The table below lists the density and mean nearest-neighbour distance of 14 crystals that contain phosphorus, all calculated with PBE in VASP.

```
crystal        structure  density (g/cm³)  mean nearest-neighbour distance (Å)
Ca3Hg3As2P           P-6              6.8                                2.974
PbSb2P2I2            R3m              6.2                                2.936
CaRu2P2           I4/mmm              6.2                                2.504
RbPb2PBr2          P-6m2              5.7                                3.190
Al2Ga4PN5           P3m1              4.7                                1.977
Ga2In2SbP3          Amm2              4.7                                2.495
Al2Ga4Sb3P3        P-4m2              4.4                                2.493
Al4Ga2Sb3As2P         Pm              4.2                                2.511
Mg2CdAsP            P3m1              4.2                                2.685
AlGaIn2P4             Pc              4.0                                2.429
LiZr2PO6          P4/mmm              3.8                                2.200
Zn3Ge3P4Cl4         Imm2              3.6                                2.418
BeGeP2               R3m              3.3                                2.220
BP               WC type              3.3                                2.187
```

As a loose trend, the density is higher in those crystals whose mean nearest-neighbour distance is larger. One pair that breaks the pattern is AlGaIn2P4 and Al2Ga4PN5. Although AlGaIn2P4 has a larger mean nearest-neighbour distance (2.429 Å, compared with 1.977 Å for Al2Ga4PN5), its density is lower (4.0 g/cm³, compared with 4.7 g/cm³). Although CaRu2P2 and Ga2In2SbP3 barely differ in mean nearest-neighbour distance (2.504 Å and 2.495 Å), their density is clearly different (6.2 g/cm³ and 4.7 g/cm³).